# Energy above the bulk and layer spacing of sheets that contain oxygen

Here we collect 15 sheets that contain oxygen together with their energy above the bulk and layer spacing. Every value was calculated with PBE+D3(BJ), using Quantum ESPRESSO.

```
crystal,form,energy above the bulk (J/m²),layer spacing (Å)
Bi2S2O,2 layers,0.71,13.8738
Sr2CuI2O2,2 layers,0.33,9.7923
AlClO,3 layers,0.24,7.8144
BiClO,2 layers,0.44,7.4448
Tl2O,4 layers,0.41,6.3315
Ge2CO2,3 layers,0.38,6.2560
Si2CO2,2 layers,0.39,6.2404
PbO,2 layers,0.41,5.9143
CuSiO3,2 layers,0.61,4.9554
SnPbO2,3 layers,0.50,4.9466
CaH2O2,4 layers,0.52,4.7629
MgH2O2,5 layers,0.62,4.5951
Na2SnH6O6,2 layers,0.53,4.5599
AgNO2,5 layers,0.35,3.5102
H3OF,2 layers,0.16,3.2323
```

Of all the crystals in the table, Bi2S2O has the highest energy above the bulk, 0.71 J/m², and H3OF the lowest, 0.16 J/m². If we sort the crystals by layer spacing, their energy above the bulk follows no clear pattern.